**Crystals that contain sulfur, calculated minimum direct gaps**

Below are the minimum direct gaps of 11 crystals that contain sulfur. The values come from optB88-vdW calculations done in VASP 6.6.1, not from measurement. The crystal structures were relaxed beforehand with r2SCAN+rVV10, a different method from the one used for these values. The mean atomic mass is not a result of the calculations. It follows directly from the formula.

| crystal | structure | mean atomic mass (u) | minimum direct gap (eV) |
|---|---|---|---|
| MgSnS2 | P4/nmm | 51.8 | 1.04 |
| Mo4Te5S3 | Cm | 93.2 | 1.02 |
| HfPtS4 | C2/m | 83.6 | 0.84 |
| TiPtS4 | C2/m | 61.9 | 0.42 |
| PtSnS4 | C2/m | 73.7 | 1.34 |
| ZrPtS4 | C2/m | 69.1 | 0.77 |
| CdSn5S6 | Pm | 74.9 | 0.83 |
| Ge2SeS | Pm | 64.1 | 1.02 |
| PtS2 | P6_3mc | 86.4 | 1.06 |
| ZrS2 | P6_3mc | 51.8 | 1.52 |
| GeSnSeS | P2_1/m | 75.6 | 1.00 |

In this table, the mean atomic mass and the minimum direct gap show no clear relation. At the top of the range in minimum direct gap sits ZrS2 with 1.52 eV, and at the bottom TiPtS4 with 0.42 eV.